**Calculated ionisation energy, minimum direct gap and electron affinity for single layers**

For 7 single layers, the ionisation energy, minimum direct gap and electron affinity were calculated with LDA using GPAW 26.7.0. The results are collected in the following table. The crystal structures had been relaxed with r2SCAN beforehand.

| crystal | ionisation energy (eV) | minimum direct gap (eV) | electron affinity (eV) |
|---|---|---|---|
| VReSe4 | 5.361 | 1.071 | 4.41 |
| Al3Se2S | 6.062 | 1.899 | 4.19 |
| SnSeS | 6.395 | 1.036 | 5.53 |
| CdI2 | 6.427 | 2.711 | 3.91 |
| Ge3Sb2O9 | 6.624 | 4.089 | 2.54 |
| CdBr2 | 7.396 | 3.271 | 4.12 |
| CdCl2 | 8.196 | 3.884 | 4.31 |

In general, the ionisation energy is higher where the minimum direct gap is larger. A counterexample is provided by VReSe4 and SnSeS. The former has the larger minimum direct gap, 1.071 eV as opposed to 1.036 eV, but the lower ionisation energy, 5.361 eV as opposed to 6.395 eV.

The 3 crystals that contain selenium have a mean minimum direct gap of 1.335 eV, compared with 3.489 eV for the remaining ones. The largest minimum direct gap in the table belongs to Ge3Sb2O9 (4.089 eV), whereas the smallest minimum direct gap is found for SnSeS (1.036 eV).